# Calculated lattice parameter a, Young's modulus and formation energy for crystals of space group Pc that contain nitrogen

This brief covers 6 crystals of space group Pc that contain nitrogen. The lattice parameter a, Young's modulus and formation energy in the table come from my PET-OMAD-S calculations in UPET.

| crystal | a (Å) | Young's modulus (GPa) | formation energy (eV/atom) |
|---|---|---|---|
| Os2P2NCl | 5.601 | 306 | 0.03 |
| Mg2GeSnN4 | 5.341 | 178 | -0.57 |
| Zn2SiSnN4 | 5.258 | 200 | -0.46 |
| Mg2SiSnN4 | 5.254 | 196 | -0.87 |
| Mg2SiGeN4 | 5.089 | 233 | -1.00 |
| TaNbN2 | 4.075 | 481 | -1.29 |

On the whole, the lattice parameter a follows the formation energy: a higher formation energy mostly comes with a larger lattice parameter a. Zn2SiSnN4 and Mg2GeSnN4 do not fit the tendency. With -0.46 eV/atom against -0.57 eV/atom, Zn2SiSnN4 has the higher formation energy, while its lattice parameter a of 5.258 Å is smaller than the 5.341 Å of Mg2GeSnN4. The largest lattice parameter a in the table belongs to Os2P2NCl, at 5.601 Å, and the smallest to TaNbN2, at 4.075 Å.